The table below lists the band gaps of 6 crystals that contain oxygen, calculated with WC in GPAW 26.7.0. Structural relaxation had been carried out beforehand using PBEsol. The mean atomic mass was obtained from the formula and not from the calculations. Band gaps calculated with WC are usually smaller than measured ones.

| crystal | structure | band gap (eV) | mean atomic mass (u) |
|---|---|---|---|
| AgW2O6 | Fm-3m | 0.000 | 63.5 |
| Y2SeO2 | I4/mmm | 2.134 | 57.8 |
| BaZrO3 | Imma | 3.235 | 55.3 |
| BiPO4 | I4_1/a | 3.520 | 50.7 |
| Li2WPbO6 | P4/m | 0.250 | 50.1 |
| MgZnO2 | Pmn2_1 | 1.792 | 30.4 |

A comparison of the mean atomic mass with the band gap reveals no clear trend for the crystals listed.